For 6 crystals of three elements, the transverse speed of sound, Young's modulus and minimum direct gap were calculated with PBEsol+D3(BJ) using VASP, and the table gives the results.

| crystal | transverse speed of sound (km/s) | Young's modulus (GPa) | minimum direct gap (eV) |
|---|---|---|---|
| ZnBeS2 (P-4m2) | 3.64 | 120.60 | 3.02 |
| Al4As3P (Amm2) | 3.44 | 105.27 | 1.24 |
| ZnCd3Se4 (P-43m) | 1.71 | 46.29 | 0.69 |
| ZnCd3S4 (P-43m) | 2.02 | 54.47 | 1.27 |
| ZnCd3Te4 (P-43m) | 1.61 | 42.63 | 0.88 |
| Al4SbAs3 (P-43m) | 3.02 | 92.87 | 0.61 |

The Young's modulus follows the transverse speed of sound rank for rank across the whole table. In the series ZnCd3S4 54.47 GPa, ZnCd3Se4 46.29 GPa, ZnCd3Te4 42.63 GPa, one element moves down a group, and the Young's modulus falls at each step.